The following table summarises minimum direct gap, layer spacing and electron affinity for 9 sheets that contain germanium. The values were computed in VASP at the r2SCAN+rVV10 level.

```
crystal                            form  minimum direct gap (eV)  layer spacing (Å)  electron affinity (eV)
Ge2Sb2S5    parallel, S over a deeper S                    0.635             15.550                     4.8
Ge2Sb2Se5                      2 layers                    0.428             16.187                     4.6
GeSnSb4Te8                     2 layers                    0.549             13.911                     4.2
GeSnS3                         2 layers                    1.881              7.102                     3.8
GeSe                           3 layers                    1.300              5.492                     3.6
GeH                            3 layers                    1.405              4.970                     3.6
GeS                            2 layers                    1.605              5.268                     3.5
Ge2TeSe                        2 layers                    0.971              6.058                     3.5
GeO                            2 layers                    1.840              4.355                     3.4
```

On the whole, the electron affinity is larger where the layer spacing is larger, although the tendency is not strict. One departure from this is found for Ge2TeSe compared with GeH. The layer spacing is larger for Ge2TeSe (6.058 Å against 4.970 Å), but the electron affinity is smaller (3.5 eV against 3.6 eV).